The mean nearest-neighbour distance and density of 13 crystals of space group R3m were calculated with PBEsol+D3 in SIESTA 5.4.2, and the results are collected in the following table.

| crystal | mean nearest-neighbour distance (Å) | density (g/cm³) |
|---|---|---|
| Al2SeS | 2.3888 | 3.008 |
| Al2TeSe | 2.5512 | 3.942 |
| Ga2SeS | 2.4034 | 4.618 |
| Ga4Se3S | 2.4305 | 4.843 |
| In2SeS | 2.5928 | 5.234 |
| AlIn6As7 | 2.5936 | 5.372 |
| In6BAs7 | 2.5174 | 5.545 |
| GaInSb2 | 2.6945 | 5.635 |
| ZnCdTe2 | 2.6753 | 5.865 |
| MgCd7O8 | 2.1385 | 6.316 |
| In2BiSb | 2.8415 | 6.466 |
| InSbTeSe2 | 2.8233 | 6.544 |
| AgBiPCl | 2.7139 | 7.098 |

Of all the crystals in the table, In2BiSb has the largest mean nearest-neighbour distance, 2.8415 Å, and MgCd7O8 the smallest, 2.1385 Å. There is a general tendency for the density to be higher in crystals whose mean nearest-neighbour distance is larger, even if not every pair follows it. A case that runs against it is Al2TeSe, whose mean nearest-neighbour distance of 2.5512 Å exceeds the 2.1385 Å of MgCd7O8, while its density of 3.942 g/cm³ is lower than the value for MgCd7O8, 6.316 g/cm³.